## Calculated formation energy and volume per atom of crystals that contain zinc

This table collects 9 crystals that contain zinc together with their formation energy and volume per atom. The values come from calculations with PET-OMat-S, run in UPET.

```
crystal,structure,formation energy (eV/atom),volume per atom (Å³)
MgZnCd2Se4,Imm2,-0.79,27.5
Zn6TeSeS4,P3m1,-0.70,22.2
Zn2SeS,Pmc2_1,-0.76,21.9
MgZn5S6,P3m1,-0.91,20.7
Mg2Zn,P-62m,-0.01,19.7
Zn2SeS,R-3m,-0.44,18.0
Zn5Ga,R32,0.02,16.3
SrMgZnN2,P2/m,-0.55,14.2
TiZnNi2,Pmmm,-0.36,12.8
```

Crystals with a larger volume per atom mostly have a lower formation energy. Mg2Zn and SrMgZnN2 go against this. With 19.7 Å³, Mg2Zn has the larger volume per atom (for SrMgZnN2 it is 14.2 Å³), but the formation energy of Mg2Zn, -0.01 eV/atom, is higher than that of SrMgZnN2, -0.55 eV/atom. Likewise, Zn6TeSeS4 has a larger volume per atom than MgZn5S6 (22.2 Å³ and 20.7 Å³), and still its formation energy (-0.70 eV/atom) is higher than that of MgZn5S6 (-0.91 eV/atom). The volume per atom runs from 12.8 Å³ for TiZnNi2 up to 27.5 Å³ for MgZnCd2Se4. We can split the table into two groups: 4 crystals that contain selenium, with a mean volume per atom of 22.4 Å³, and the rest, with a mean of 16.7 Å³.